Crystals that contain manganese and their calculated effective electron mass, net spin moment per atom and mean nearest-neighbour distance

Calculated values of the effective electron mass, net spin moment per atom and mean nearest-neighbour distance are reported for 6 crystals that contain manganese. All calculations were performed with the unnamed code at the r2SCAN level. Calculations of this kind do not indicate whether all of the listed crystals can be prepared, and some have been proposed only in theory.

```json
[
  {"crystal": "MgMnF6 (Fm-3m)", "electron mass (mₑ)": 1.59, "net moment per atom (μB)": 0.375, "mean nearest-neighbour distance (Å)": 1.82},
  {"crystal": "Ba3Nb2MnO9 (P-3m1)", "electron mass (mₑ)": 0.66, "net moment per atom (μB)": 0.333, "mean nearest-neighbour distance (Å)": 2.17},
  {"crystal": "La2MnCdO6 (R3)", "electron mass (mₑ)": 1.51, "net moment per atom (μB)": 0.300, "mean nearest-neighbour distance (Å)": 2.04},
  {"crystal": "MnCd3S4 (Pmm2)", "electron mass (mₑ)": 0.21, "net moment per atom (μB)": 0.000, "mean nearest-neighbour distance (Å)": 2.48},
  {"crystal": "MnCd3Se4 (Pmm2)", "electron mass (mₑ)": 0.14, "net moment per atom (μB)": 0.000, "mean nearest-neighbour distance (Å)": 2.60},
  {"crystal": "LaMnBiO (P4/nmm)", "electron mass (mₑ)": 2.24, "net moment per atom (μB)": 0.000, "mean nearest-neighbour distance (Å)": 2.61}
]
```

A broad inverse correlation between net spin moment per atom and mean nearest-neighbour distance is observed, with a larger net spin moment per atom mostly going together with a smaller mean nearest-neighbour distance. An exception is provided by Ba3Nb2MnO9 and La2MnCdO6: Ba3Nb2MnO9 has the larger net spin moment per atom (0.333 μB against 0.300 μB), yet its mean nearest-neighbour distance is larger (2.17 Å against 2.04 Å).